### Calculated electron affinity and band gap of films that contain aluminium

For 8 films that contain aluminium, the electron affinity and band gap were calculated with TPSS using VASP 6.6.1, and the results are given below. The crystal structures were relaxed beforehand with PBEsol.

```
crystal            crystal structure    film  electron affinity (eV)  band gap (eV)
AlBN2(010)                    Pmc2_1  15.0 Å                     3.0            2.2
AlGaIn3As5(11-20)                R3m   8.4 Å                     3.9            1.2
Al4Sb3As(010)                     Cm   4.3 Å                     3.7            1.6
Al3Ga2As3P2(100)                Imm2   5.9 Å                     5.0            0.2
Al3SbAs2(100)                   Imm2  10.3 Å                     4.5            0.7
Al2O3(11-20)                    R-3c   9.5 Å                     3.4            3.5
Al2GaAs3(100)                  I-4m2   4.0 Å                     3.7            1.9
GaAlP2(11-20)                   P3m1   5.8 Å                     4.5            1.2
```

Al3Ga2As3P2(100) has the largest electron affinity, 5.0 eV, while AlBN2(010) has the smallest, 3.0 eV. Across the table, the electron affinity tends to be smaller in crystals whose band gap is larger. Compare Al2O3(11-20) and AlBN2(010): the band gap is 3.5 eV for Al2O3(11-20) and 2.2 eV for AlBN2(010), while the electron affinity is 3.4 eV and 3.0 eV. So the crystal with the larger band gap here has the larger electron affinity. Averaged over the 4 crystals that contain gallium, the electron affinity is 4.3 eV. For the rest it is 3.6 eV.